## Crystals of space group Pm: computed band gaps

We calculated the band gaps of 13 crystals of space group Pm. The method was HSE06@PBE, and the program was GPAW. The results are in the table. We did not relax the structures here. That had been done earlier with PBEsol. Unlike the other columns, the mean atomic mass was not computed. It was derived from the formula.

| crystal | band gap (eV) | mean atomic mass (u) |
|---|---|---|
| Cd2SeS | 1.6 | 83.96 |
| NaLaZnCd3P4 | 1.3 | 68.84 |
| Ga4As2BrCl | 1.3 | 68.01 |
| AlGaIn6P8 | 1.5 | 64.59 |
| K2TaNbS6 | 1.1 | 54.44 |
| Al4GaIn5P10 | 2.0 | 53.07 |
| SiGeSn4N8 | 2.1 | 49.12 |
| ZrHfGeSnO8 | 3.9 | 49.09 |
| Zr3HfO8 | 6.2 | 48.35 |
| AlGa6InN8 | 2.7 | 42.01 |
| Na2TaNbO6 | 4.0 | 41.58 |
| Si4GeSnN8 | 4.2 | 29.70 |
| Si7SnC8 | 2.5 | 25.71 |

Mean atomic mass and band gap tended to move in opposite directions. A higher mean atomic mass usually came with a smaller band gap. An exception appeared with Cd2SeS. Its mean atomic mass of 83.96 u exceeded the 54.44 u of K2TaNbS6. Its band gap of 1.6 eV was nonetheless larger than that of K2TaNbS6, which was 1.1 eV.

Zr3HfO8 was another exception. Its mean atomic mass was higher than that of Si7SnC8 (48.35 u against 25.71 u). Yet its band gap was larger than that of Si7SnC8 (6.2 eV against 2.5 eV). Among the crystals that contain oxygen, 3 in all, the band gap averaged 4.7 eV. The remaining crystals averaged 2.0 eV. A calculation of this kind says nothing on whether a crystal can be made. Some of these are known only on paper.